Results for point defects in crystals that contain zinc: maximum atomic spin moment and maximum gap near the Fermi level

For 8 point defects in crystals that contain zinc, the maximum atomic spin moment and maximum gap near the Fermi level were calculated in SIESTA 5.4.2 at the vdW-DF-C09 level and are listed in the table. Structure relaxation was done earlier, with r2SCAN.

```
crystal	crystal structure	defect	max. spin moment of an atom (μB)	max. gap near the Fermi level (eV)
ZnS	zinc blende	Pd-doped, cell of 32 atoms	0.853	1.51
ZnF2	Pbcn	12.5% Cu	0.707	2.27
Mg3Zn2CdO6	P31m	Cu-doped, cell of 36 atoms	0.570	0.58
ScZnInO4	R3m	In vacancy, cell of 27 atoms	0.570	2.03
ScZnGaO4	R3m	Zn vacancy, cell of 27 atoms	0.492	2.49
ZnSiN2	Pna2_1	Cu-doped, cell of 32 atoms	0.454	2.84
Zn3SeS2	Cm	8.33% Sb	0.425	1.21
MgZnO2	R3m	Zn vacancy, cell of 27 atoms	0.312	2.11
```

In this set, the maximum atomic spin moment does not follow the maximum gap near the Fermi level in any clear way. Of all entries, Cu-doped ZnSiN2 reaches the largest maximum gap near the Fermi level with 2.84 eV, while Cu-doped Mg3Zn2CdO6 stays at 0.58 eV, the smallest value listed.